Calculated band gap and formation energy for 10 crystals of space group R-3 that contain oxygen are given in the table. The calculations used r2SCAN as implemented in VASP 6.6.1. Unlike the other columns, the mean atomic mass is taken from the formula rather than from any calculation.

```
crystal    band gap (eV)  formation energy (eV/atom)  mean atomic mass (u)
Ba3WO6             3.421                       -2.91                 69.18
HfCdO3             3.558                       -2.84                 67.78
SiSn3O8            2.037                       -1.97                 42.68
Y3ScO6             5.173                       -3.93                 40.77
ZrNiO3             2.600                       -2.63                 39.58
AgPO3              1.617                       -1.53                 37.37
TiNiO3             2.143                       -2.51                 30.91
Sc2MnFeO6          0.000                       -2.75                 29.67
Sc2O3              4.684                       -3.79                 27.58
ScAlO3             5.005                       -3.56                 23.99
```

Of the crystals listed, Y3ScO6 has the largest band gap, at 5.173 eV, while Sc2MnFeO6 has the smallest, at 0.000 eV. As a rule, though not without exceptions, a higher formation energy goes together with a smaller band gap in this table. An exception is SiSn3O8: its formation energy (-1.97 eV/atom) is higher than that of Sc2MnFeO6 (-2.75 eV/atom), yet its band gap (2.037 eV) is larger than that of Sc2MnFeO6 (0.000 eV).